**Crystals that contain gallium: band gaps**

For 8 crystals that contain gallium we have calculated the band gaps with LDA, using CP2K, and the results are collected in the following table. All crystal structures were first relaxed with a different method, namely r2SCAN, and then used in these calculations. Unlike the other columns, the mean atomic mass is not calculated but follows from the formula alone.

| crystal | structure | mean atomic mass (u) | band gap (eV) |
|---|---|---|---|
| ScAl2GaO6 | Imm2 | 26.46 | 2.6 |
| Al5Ga3N8 | Pm | 28.51 | 3.3 |
| Al3Ga2InN6 | Cm | 34.94 | 2.1 |
| MgGaInO4 | R3m | 38.98 | 2.0 |
| GaInAsN | P3m1 | 68.37 | 0.0 |
| AlGa3SbAs3 | Pmm2 | 72.83 | 0.2 |
| GaIn5As6 | P-4m2 | 91.11 | 0.0 |
| Ga2Ag9Sn | P-3m1 | 102.42 | 0.0 |

The 3 crystals that contain arsenic have a mean band gap of 0.1 eV, the others one of 2.0 eV. On the whole, the band gap is smaller where the mean atomic mass is higher. This is a tendency, not a strict law. One departure from the rule is found in Al5Ga3N8, whose mean atomic mass of 28.51 u is higher than the 26.46 u of ScAl2GaO6, while its band gap of 3.3 eV is larger than the 2.6 eV of ScAl2GaO6. As a rule, LDA gives band gaps smaller than those found in experiment.